Films with (100) faces compared by ionisation energy, electron affinity and band gap

The following table gives calculated ionisation energy, electron affinity and band gap for 13 films with (100) faces. The calculations used r2SCAN and were carried out in the unnamed plane-wave code. Keep in mind that the geometries come from an earlier relaxation with PBE.

| crystal | crystal structure | film | ionisation energy (eV) | electron affinity (eV) | band gap (eV) |
|---|---|---|---|---|---|
| SrCaTi2O6(100) | I-42m | 8.2 Å | 6.37 | 3.59 | 2.78 |
| KLaHf2O6(100) | Imm2 | 5.9 Å | 5.52 | 1.58 | 3.94 |
| SrTiO3(100) | I4/mcm | 8.3 Å | 6.36 | 3.60 | 2.76 |
| GaIn2As2N(100) | Imm2 | 5.9 Å | 5.10 | 4.18 | 0.91 |
| In5AsN4(100) | Imm2 | 3.7 Å | 5.44 | 3.99 | 1.45 |
| Li3PSe2S2(100) | P-42_1m | 9.2 Å | 6.23 | 3.86 | 2.37 |
| SnPb4S5(100) | I4/mmm | 8.5 Å | 4.66 | 3.24 | 1.42 |
| TiNbO4(100) | P-42_1m | 9.5 Å | 4.87 | 4.61 | 0.26 |
| Sr4As2O(100) | I4/mmm | 4.9 Å | 2.75 | 1.80 | 0.95 |
| TiVO4(100) | Pmn2_1 | 5.8 Å | 5.01 | 4.74 | 0.26 |
| GaIn4Bi5(100) | I-4m2 | 9.6 Å | 4.29 | 4.07 | 0.22 |
| CuAsS(100) | Pnma | 11.4 Å | 4.50 | 4.15 | 0.35 |
| Al2O3(100) | Pbcn | 14.2 Å | 6.41 | 1.68 | 4.74 |

In most rows, a larger band gap is paired with a smaller electron affinity. Treat this as a tendency, not a rule. A counterexample: SrTiO3(100) (band gap 2.76 eV, electron affinity 3.60 eV) and Sr4As2O(100) (band gap 0.95 eV, electron affinity 1.80 eV). The band gap of SrTiO3(100) is larger, yet its electron affinity is larger. The largest electron affinity in the table belongs to TiVO4(100), and the smallest electron affinity belongs to KLaHf2O6(100).